# Point defects in crystals that contain sulfur: defect formation energy and gap between filled and empty levels

The following table gathers 7 point defects in crystals that contain sulfur, together with their defect formation energy and gap between filled and empty levels as calculated at the PBE level in VASP.

```
crystal	crystal structure	defect	defect formation energy (eV)	gap between filled and empty levels (eV)
Tl3AsSe2S	Cm	S-on-Se antisite, cell of 28 atoms	0.0	1.01
Y2Te2S	–	S-on-Te antisite, sheet, cell of 35 atoms	-1.2	0.84
HfSn2Se2S4	–	Se vacancy (next to 3 Sn), sheet, cell of 26 atoms	0.8	0.51
MnS	Cmc2_1	Mn interstitial, cell of 33 atoms	2.9	0.18
Ga2NiS4	–	Ni vacancy, sheet, cell of 27 atoms	1.2	0.00
MgPb2SeS2	Immm	Mg vacancy, cell of 29 atoms	3.4	0.00
MnZnS2	Cm	Zn vacancy, cell of 31 atoms	2.7	0.00
```

There is a general tendency in the table for the defect formation energy to decrease as the gap between filled and empty levels increases. You can see an exception in the Mn interstitial in MnS and the Ni vacancy in Ga2NiS4: the Mn interstitial in MnS has the larger gap between filled and empty levels of the two, 0.18 eV compared with 0.00 eV, and still its defect formation energy (2.9 eV) is higher than that of the Ni vacancy in Ga2NiS4 (1.2 eV).

The defect energies are for neutral defects, with atoms exchanged with the pure elements.